Calculations with LDA, performed in GPAW, provide the lattice parameter c and volume per atom of the 16 crystals with the wurtzite structure gathered in the following table.

| crystal | c (Å) | volume per atom (Å³) |
|---|---|---|
| AuI | 7.28 | 31.853 |
| InAs | 6.98 | 27.195 |
| CdSe | 6.93 | 26.990 |
| ZnTe | 6.94 | 26.636 |
| ZnSe | 6.45 | 21.446 |
| BeTe | 6.46 | 21.420 |
| SiGe | 6.41 | 20.910 |
| LiCl | 6.05 | 19.121 |
| ZnS | 6.13 | 18.483 |
| PtGe | 8.45 | 16.436 |
| CuS | 6.13 | 16.361 |
| InN | 5.65 | 14.958 |
| GeC | 5.27 | 11.725 |
| GaN | 5.20 | 11.504 |
| BS | 4.53 | 11.266 |
| BN | 4.17 | 5.752 |

In most cases, a crystal with a larger volume per atom than another also has a larger lattice parameter c. Among the departures from this tendency is ZnSe. Its volume per atom of 21.446 Å³ exceeds the 16.436 Å³ of PtGe, whereas its lattice parameter c (6.45 Å) is smaller than the 8.45 Å found for PtGe. With volumes per atom of 16.436 Å³ and 16.361 Å³, PtGe and CuS are almost alike in this respect, but their lattice parameters c, 8.45 Å and 6.13 Å, are clearly apart. Averaged over the 3 crystals that contain nitrogen, the lattice parameter c is 5.01 Å, while the remaining crystals average 6.46 Å. In terms of lattice parameter c, the table spans from BN, at 4.17 Å, up to PtGe, at 8.45 Å.

Because LDA usually gives slightly smaller volumes than measured, the densities obtained with it are slightly too high.